For 14 point defects in crystals that contain copper, the substitution energy, distance to the site's neighbours and change in volume per atom were obtained from PBE calculations carried out in GPAW, and the results are compiled below.

| crystal | crystal structure | defect | substitution energy (eV) | mean distance to neighbours (Å) | change in volume (%) |
|---|---|---|---|---|---|
| In2CuAgTe4 | I-4 | Pb-doped, cell of 32 atoms | 0.8 | 3.020 | 1.2 |
| Al2Cu | I4/mcm | Cd-doped, cell of 24 atoms | 0.6 | 3.008 | 1.7 |
| InCuSeS | R3m | Sn-doped, cell of 28 atoms | 1.0 | 2.824 | 1.0 |
| ZrCdCu2 | Heusler | Zn-doped, cell of 32 atoms | 0.0 | 2.806 | 0.5 |
| Cu3BiS3 | P2_12_12_1 | Cl-doped, cell of 28 atoms | 0.3 | 2.772 | 0.2 |
| MgCuP | Pnma | Pb-doped, cell of 24 atoms | 3.3 | 2.757 | 9.6 |
| AlCu3 | Cu3Au type | Sn-doped, cell of 32 atoms | 1.2 | 2.735 | 3.0 |
| GaInCu2Se4 | I-4 | Sn-doped, cell of 32 atoms | 1.1 | 2.731 | 2.1 |
| ZnCu5Te2S4 | P3m1 | Sb-doped, cell of 36 atoms | 0.3 | 2.624 | -1.0 |
| Be2Cu | cubic Laves | Zn-doped, cell of 24 atoms | 0.2 | 2.553 | 1.0 |
| GaCd2CuSe4 | I-42m | Zn-doped, cell of 32 atoms | 0.5 | 2.491 | -0.3 |
| CuInS2 | I-42d | Zn-doped, cell of 32 atoms | 0.0 | 2.386 | 1.6 |
| Cu3AsS4 | Pmn2_1 | Si-doped, cell of 32 atoms | -1.9 | 2.174 | -1.3 |
| Cu2H2SO | Pm | As-doped, +0.8% biaxial strain in the (001) plane, cell of 24 atoms | 0.8 | 1.564 | 1.3 |

- The changes in volume per atom range from -1.3 % for Si-doped Cu3AsS4 to 9.6 % for Pb-doped MgCuP.
- Crystals with a higher substitution energy tend to show a larger change in volume per atom as well.
- This tendency is not followed by Zn-doped GaCd2CuSe4 and Zn-doped CuInS2. Although the substitution energy of Zn-doped GaCd2CuSe4 is higher (0.5 eV against 0.0 eV), its change in volume per atom of -0.3 % is smaller than the 1.6 % of Zn-doped CuInS2.
- A further exception was found for Sn-doped InCuSeS and Cd-doped Al2Cu. The higher substitution energy was obtained for Sn-doped InCuSeS (1.0 eV against 0.6 eV), yet its change in volume per atom (1.0 %) is smaller than that of Cd-doped Al2Cu (1.7 %).

The defects are treated as neutral, and their energies refer to atoms exchanged with the pure elements.